The transverse speed of sound and shear modulus of 10 crystals that contain germanium, calculated at the PET-OMAD-S level with UPET, are listed in the table. The mean atomic mass is not a calculated result but follows directly from the chemical formula.

| crystal | structure | mean atomic mass (u) | transverse speed of sound (km/s) | shear modulus (GPa) |
|---|---|---|---|---|
| Si3Ge3N8 | R-3m | 29.6 | 6.19 | 207.31 |
| NbW2Si4Ge2 | C2/m | 79.8 | 3.88 | 140.74 |
| SiGe4SnC6 | Cm | 42.4 | 4.73 | 128.61 |
| Ti2NiPtGe2 | P-4m2 | 82.5 | 2.94 | 74.00 |
| Si7GeC2 | Cm | 29.3 | 4.69 | 68.23 |
| Zr4Ag4Si3Ge5 | I4mm | 77.7 | 2.93 | 64.75 |
| Pt2SiGe | Pmn2_1 | 122.7 | 2.12 | 59.35 |
| SiGe7 | P3m1 | 67.1 | 2.90 | 41.97 |
| Sr3Ga3SiGe2H3 | R3 | 54.0 | 2.66 | 34.63 |
| Si2Ge2PbC | Cm | 70.1 | 2.02 | 24.63 |

A broad positive correlation between transverse speed of sound and shear modulus is observed, with a higher transverse speed of sound mostly going together with a higher shear modulus. One counterexample is found in SiGe4SnC6, whose transverse speed of sound is higher than that of NbW2Si4Ge2 (4.73 km/s against 3.88 km/s) while its shear modulus is lower (128.61 GPa against 140.74 GPa).